# Table of calculated change in volume per atom and distance to the site's neighbours: indium-doped crystals

The table lists the change in volume per atom and distance to the site's neighbours of 17 indium-doped crystals, calculated with r2SCAN in the unnamed code.

| crystal | crystal structure | defect | change in volume (%) | mean distance to neighbours (Å) |
|---|---|---|---|---|
| MgF2 | P4_2/mnm | In-doped, cell of 24 atoms | 7.0 | 2.242 |
| Al3Cu | P4/mmm | In-doped, cell of 32 atoms | 2.0 | 2.922 |
| Cd6TeSe5 | P3m1 | In-doped, cell of 36 atoms | 1.0 | 2.732 |
| BaSi2 | P4_332 | In-doped, cell of 24 atoms | 2.5 | 2.652 |
| La2Zn2SbAsO2 | P4mm | In-doped, cell of 32 atoms | 1.7 | 2.913 |
| Si4SnC5 | I-4m2 | In-doped, cell of 50 atoms | 0.1 | 2.169 |
| Zn2CdSe3 | P3m1 | In-doped, cell of 36 atoms | 0.9 | 2.707 |
| SiSn | R3m | In-doped, cell of 30 atoms | 1.6 | 2.752 |
| Si6GeSn | P-42m | In-doped, cell of 32 atoms | 1.4 | 2.565 |
| Mg2ZnCdO4 | Amm2 | In-doped, cell of 32 atoms | 0.4 | 2.077 |
| Si7Ge | R3 | In-doped, cell of 32 atoms | 1.1 | 2.600 |
| Mg3Sb2 | P-3m1 | In-doped, cell of 45 atoms | 0.5 | 3.043 |
| CdAs2 | I4_122 | In-doped, cell of 24 atoms | 1.6 | 2.825 |
| Si3Ge4 | Imm2 | In-doped, cell of 28 atoms | 2.1 | 2.589 |
| Si3Ge11 | Cm | In-doped, cell of 28 atoms | 1.6 | 2.590 |
| MgZnO2 | P3m1 | In-doped, cell of 36 atoms | 2.5 | 2.094 |
| Si3Ge6SnPb2 | P31m | In-doped, cell of 36 atoms | -0.8 | 2.586 |

Sorting by distance to the site's neighbours leaves the change in volume per atom without a recognizable pattern.